Calculated maximum atomic spin moment and work function of films that contain platinum

For 9 films that contain platinum, the maximum atomic spin moment and work function were calculated with PBEsol using the unnamed plane-wave code and are given below.

| crystal | crystal structure | film | max. spin moment of an atom (μB) | work function (eV) |
|---|---|---|---|---|
| MnPt3(111) | – | 9 Å, Mn at the surface | 3.916 | 5.336 |
| TaMnPt6(111) | – | 9 Å, Ta at the surface | 3.771 | 5.553 |
| Fe3Pt(111) | Cu3Au type | 10.6 Å | 2.818 | 5.048 |
| CoPt3(111) | Cu3Au type | 4.4 Å | 2.118 | 5.593 |
| CoPt(11-20) | WC type | 8.0 Å | 2.036 | 5.100 |
| Zn2Co3Pt15(111) | – | 11 Å, Zn at the surface | 2.004 | 5.381 |
| V13Cr3Pt2(101) | – | 11 Å, Cr at the surface | 1.500 | 4.031 |
| Ni6Pt(11-20) | R-3m | 6.4 Å | 0.841 | 4.802 |
| Ni4Cu2Pt3(001) | – | 12 Å, Cu at the surface | 0.690 | 4.581 |

Crystals with a larger maximum atomic spin moment tend to have a larger work function as well. MnPt3(111) departs from this trend: its maximum atomic spin moment of 3.916 μB exceeds the 2.118 μB of CoPt3(111), yet its work function of 5.336 eV is smaller than the 5.593 eV of CoPt3(111). Likewise, Fe3Pt(111) combines a larger maximum atomic spin moment than Zn2Co3Pt15(111) (2.818 μB vs. 2.004 μB) with a smaller work function (5.048 eV vs. 5.381 eV). At the extremes of work function lie CoPt3(111), with 5.593 eV, and V13Cr3Pt2(101), with 4.031 eV.